## Crystals that contain titanium: densities of states near the Fermi level

For 9 crystals that contain titanium, the densities of states near the Fermi level were calculated with r2SCAN, using VASP. The results are collected in the table that follows. All structures entered the calculations already relaxed, the relaxation having been done with PBEsol. The column for mean atomic mass stands apart from the others, since it is obtained from the formula alone.

```
crystal	structure	mean atomic mass (u)	DOS within 0.2 eV of the Fermi level (states/eV per atom)
TiNbAlC	P-6m2	45	0.326
SrTi2SnS6	P4/mmm	49	0.216
TiWC2	Pmm2	64	0.737
TiNbRu2	P4/mmm	86	0.670
TiAlCu6	Pmm2	57	0.423
TiTaNb2Rh4	Amm2	103	0.427
HfTiTaNbN4	P2/m	70	0.369
Ba2TiTaO6	Fm-3m	60	0.229
TiVSi4	F222	35	0.316
```

A higher mean atomic mass usually goes along with a higher density of states near the Fermi level, although the pattern is not strict. The tendency does not hold everywhere. For SrTi2SnS6, the mean atomic mass is 49 u, above the 35 u of TiVSi4, but the density of states near the Fermi level of SrTi2SnS6, 0.216 states/eV per atom, is lower than that of TiVSi4, 0.316 states/eV per atom. A further departure from the trend concerns TiTaNb2Rh4 and TiWC2. Although the mean atomic mass of TiTaNb2Rh4 is higher, at 103 u compared with 64 u, its density of states near the Fermi level is lower, with 0.427 states/eV per atom against 0.737 states/eV per atom for TiWC2. The density of states near the Fermi level ranges from 0.216 states/eV per atom for SrTi2SnS6 to 0.737 states/eV per atom for TiWC2. It should be kept in mind that such calculations say nothing about whether every one of these crystals can be synthesised. Some are known only as theoretical structures.